Calculations with VASP at the PBE level supply the distance to the site's neighbours and change in volume per atom of the 11 point defects in crystals that contain arsenic assembled in the table.

```
crystal     crystal structure                                          defect  mean distance to neighbours (Å)  change in volume (%)
SrMg2As2                P-3m1  25% In, −3% biaxial strain in the (0001) plane                            2.843                   4.9
GaIn5As6                   Pm                                        16.7% Se                            2.776                   3.1
PtAs2                    Pa-3                      Pb-doped, cell of 24 atoms                            2.673                   2.6
GaInSbAs                 Pmm2                                          25% Ge                            2.665                   1.4
K2NiAs2                  C2/c                      Pd-doped, cell of 30 atoms                            2.530                   1.2
Al2GaAs2P               I-4m2                                          25% Se                            2.575                   1.0
TaNbAsP                    Pc                                        12.5% Se                            2.643                   0.7
AlGa3Sb3As               P3m1                                        8.33% Se                            2.664                  -0.6
B2SbAs                  P-4m2                      Ge-doped, cell of 32 atoms                            2.112                  -1.8
In3BAs4                    Pm                                        8.33% Fe                            2.479                  -2.6
In5As2P3                I-4m2                                          20% Si                            2.415                  -5.4
```

Ge-doped B2SbAs has the smallest distance to the site's neighbours in the table, 2.112 Å, whereas that of SrMg2As2 with 25% In, 2.843 Å, is the largest. In most of these crystals a larger change in volume per atom is matched by a larger distance to the site's neighbours, although this holds as a tendency rather than a rule. One departure from the trend concerns Pd-doped K2NiAs2 and AlGa3Sb3As with 8.33% Se. Although the change in volume per atom of Pd-doped K2NiAs2 is larger, at 1.2 % compared with -0.6 %, its distance to the site's neighbours is smaller, 2.530 Å against 2.664 Å.